## Maximum shift of a host atom and outward shift of the neighbours of point defects in crystals that contain arsenic

This table lists maximum shift of a host atom and outward shift of the neighbours for 12 point defects in crystals that contain arsenic, all calculated with PBE in VASP 6.6.1.

```
crystal	crystal structure	defect	max. shift of a host atom (Å)	mean outward shift of neighbours (Å)
Al3AsP2	P3m1	P-on-Al antisite (next to 4 P), cell of 24 atoms	0.083	-0.003
TiCu4As2P2	P4/mmm	As-on-Ti antisite, cell of 36 atoms	0.094	0.058
AlGa2Sb2As	Imm2	As-on-Ga antisite (next to 4 Sb), cell of 30 atoms	0.126	0.111
AlGa3AsN3	P3m1	Ga-on-As antisite, cell of 32 atoms	0.137	-0.021
AlInSbAs	R3m	Sb-on-As antisite, −1.2% biaxial strain in the (0001) plane, cell of 28 atoms	0.168	0.138
Ga4In2As3N3	P3m1	As-on-In antisite (3-fold site), cell of 36 atoms	0.178	0.006
Al2Ga2AsN3	P3m1	Al-on-As antisite, cell of 32 atoms	0.203	-0.037
AlGa2SbAs2	Cm	Ga vacancy (site 2 of 4), cell of 23 atoms	0.379	-0.217
Al2GaBAs4	Pm	Ga vacancy, cell of 31 atoms	0.409	-0.231
Ga2AsP	R3m	P vacancy, cell of 27 atoms	0.663	-0.167
AlIn4As5	R3m	As vacancy (site 4 of 5), cell of 29 atoms	0.866	-0.045
Al4SbAs3	Amm2	As vacancy (site 1 of 2), cell of 31 atoms	0.913	-0.133
```

The range of outward shift of the neighbours runs from −0.231 Å for the Ga vacancy in Al2GaBAs4 up to 0.138 Å for the Sb-on-As antisite in AlInSbAs. Maximum shift of a host atom and outward shift of the neighbours mostly pull in opposite directions in this table. One exception is the Sb-on-As antisite in AlInSbAs against the P-on-Al antisite in Al3AsP2: the Sb-on-As antisite in AlInSbAs has the larger maximum shift of a host atom (0.168 Å versus 0.083 Å), but its outward shift of the neighbours is larger, 0.138 Å versus −0.003 Å.